### The formation energy and mean nearest-neighbour distance of crystals that contain niobium

Each of the 10 crystals that contain niobium below appears with its formation energy and mean nearest-neighbour distance. The values come from calculations with PBEsol in VASP 6.6.1.

\begin{tabular}{lrrr}
\hline
crystal & structure & formation energy (eV/atom) & mean nearest-neighbour distance (Å) \\
\hline
NbAl3Mo4 & P4/mmm & -0.04 & 2.630 \\
Nb4NiSi & P4/mcc & -0.40 & 2.550 \\
Nb4SiC3 & P6\_3/mmc & -0.65 & 2.254 \\
Ta6NbC7 & R-3m & -0.67 & 2.219 \\
Zr3Nb3CN5 & Cm & -1.45 & 2.195 \\
TaNbC & P2/m & -0.61 & 2.178 \\
Sr4HfTiNb2O12 & I4/mmm & -3.18 & 2.149 \\
Hf2Ti2NbN5 & Cm & -1.82 & 2.137 \\
TaNbV2N4 & Pmm2 & -1.35 & 2.119 \\
NbWO4 & P-42\_1m & -2.32 & 1.996 \\
\hline
\end{tabular}

The mean nearest-neighbour distance and the formation energy mostly rise together in this table. One exception involves Ta6NbC7 and TaNbC. Although Ta6NbC7 has the larger mean nearest-neighbour distance, with 2.219 Å against 2.178 Å, its formation energy of −0.67 eV/atom is lower than that of TaNbC, −0.61 eV/atom. The comparison of Sr4HfTiNb2O12 with TaNbV2N4 gives a further counterexample. Here Sr4HfTiNb2O12 has the larger mean nearest-neighbour distance (2.149 Å against 2.119 Å), and its formation energy nonetheless is lower (−3.18 eV/atom against −1.35 eV/atom). Sr4HfTiNb2O12 and Hf2Ti2NbN5 have nearly the same mean nearest-neighbour distance, 2.149 Å and 2.137 Å, but their formation energy differs clearly: −3.18 eV/atom against −1.82 eV/atom. At the top of the range in mean nearest-neighbour distance stands NbAl3Mo4 with 2.630 Å. At the bottom stands NbWO4 with 1.996 Å.